# Young's modulus, Poisson's ratio and transverse speed of sound of crystals that contain silicon, as calculated

For 12 crystals that contain silicon we calculated the Young's modulus, Poisson's ratio and transverse speed of sound with MACE-MPA-0+D3(BJ) in MACE, and the table collects the results.

\begin{tabular}{lrrr}
\hline
crystal & Young's modulus (GPa) & Poisson's ratio & transverse speed of sound (km/s) \\
\hline
TiSiO4 (I4\_1md) & 362 & 0.27 & 5.814 \\
SiGe2PbO8 (Cmmm) & 288 & 0.26 & 4.067 \\
Mg2SiGeO6 (C2/m) & 244 & 0.29 & 4.494 \\
Mg2SiSnO6 (R3) & 235 & 0.26 & 4.408 \\
LaAlSi2O7 (C2) & 184 & 0.29 & 4.057 \\
ZrSiGePbO8 (I-4) & 183 & 0.33 & 3.188 \\
Lu2Si2O7 (P2\_1/m) & 177 & 0.26 & 3.314 \\
MgSiP2O8 (Amm2) & 172 & 0.18 & 4.709 \\
Be2SiGeP4 (I-4) & 138 & 0.27 & 4.221 \\
In2SiGeO7 (Cm) & 136 & 0.32 & 3.130 \\
Hf3Si3N8 (Pm) & 93 & 0.39 & 2.246 \\
Ca3SiS (Imma) & 46 & 0.31 & 2.816 \\
\hline
\end{tabular}

Of all the crystals here, Hf3Si3N8 has the highest Poisson's ratio, at 0.39, and MgSiP2O8 has the lowest, at 0.18. The transverse speed of sound and the Poisson's ratio mostly pull in opposite directions here. Where the transverse speed of sound is higher, the Poisson's ratio is usually lower. One pair that breaks the pattern is Mg2SiGeO6 and Lu2Si2O7. The transverse speed of sound of Mg2SiGeO6 is 4.494 km/s and that of Lu2Si2O7 is 3.314 km/s, yet the Poisson's ratio of Mg2SiGeO6, 0.29, is higher than the 0.26 of Lu2Si2O7.